The table lists the shear modulus and density of 14 crystals that contain aluminium, all calculated with PET-OMat-S in UPET.

```
crystal,structure,shear modulus (GPa),density (g/cm³)
Al3In5Sb6P2,Pm,23.7,4.814
Al4SbAs3,Pm-3m,28.2,4.681
Al2GaInSb2As2,Fmm2,28.8,4.655
Al2NiCu5,R-3m,32.9,7.321
AlInS3,R3c,34.7,3.966
Al6As5P,P3m1,40.9,3.402
Al5BiP4,I-4,42.1,3.411
Al2Ga2AsP3,Amm2,45.4,3.482
AlGa4AsP4,Imm2,46.9,3.916
Ta3Al5,P4/mmm,66.0,8.541
MgMn6AlGa2As3,P-6m2,70.2,6.636
Al3CuRu2,P4/mmm,92.8,7.101
YAl4N5,C2/m,108.8,4.461
Al4InN5,Immm,149.7,5.171
```

Of all entries, Ta3Al5 has the highest density, 8.541 g/cm³, and Al6As5P the lowest, 3.402 g/cm³. Sorting the crystals by density gives no recognizable pattern in the shear modulus. Among the 5 crystals that contain phosphorus, the density averages 3.805 g/cm³. Outside this group the average is 5.837 g/cm³.